For this exercise we take 11 crystals that contain barium and tabulate their volume per atom and density. Every value was calculated with PET-OMat-S+D3(BJ), using UPET 0.3.1.

```json
[
  {"crystal": "Ba4Zn2Bi2AsP", "structure": "Cm", "volume per atom (Å³)": 33.115, "density (g/cm³)": 6.037},
  {"crystal": "Ba2YNbO6", "structure": "Fm-3m", "volume per atom (Å³)": 15.331, "density (g/cm³)": 5.984},
  {"crystal": "BaTiO3", "structure": "P4mm", "volume per atom (Å³)": 13.088, "density (g/cm³)": 5.917},
  {"crystal": "BaCu2S2", "structure": "I4/mmm", "volume per atom (Å³)": 18.448, "density (g/cm³)": 5.914},
  {"crystal": "BaSrZr2O6", "structure": "Amm2", "volume per atom (Å³)": 14.607, "density (g/cm³)": 5.723},
  {"crystal": "BaO2", "structure": "I4/mmm", "volume per atom (Å³)": 16.862, "density (g/cm³)": 5.558},
  {"crystal": "BaSrO2", "structure": "R-3m", "volume per atom (Å³)": 19.311, "density (g/cm³)": 5.524},
  {"crystal": "Ba6GeO8", "structure": "Fm-3m", "volume per atom (Å³)": 20.615, "density (g/cm³)": 5.502},
  {"crystal": "BaCaZr2O6", "structure": "Imm2", "volume per atom (Å³)": 14.015, "density (g/cm³)": 5.401},
  {"crystal": "BaBrF", "structure": "P4/nmm", "volume per atom (Å³)": 25.600, "density (g/cm³)": 5.108},
  {"crystal": "Ba2SO", "structure": "R-3m", "volume per atom (Å³)": 26.544, "density (g/cm³)": 5.047}
]
```

At one end of the range of densities stands Ba4Zn2Bi2AsP, with 6.037 g/cm³. At the other end is Ba2SO, with 5.047 g/cm³. Knowing the volume per atom of a crystal in this table tells us little about its density. Density is the mean atomic mass divided by the volume per atom. With the mass in u and the volume in Å³, multiplying the quotient by 1.6605 gives the density in g/cm³.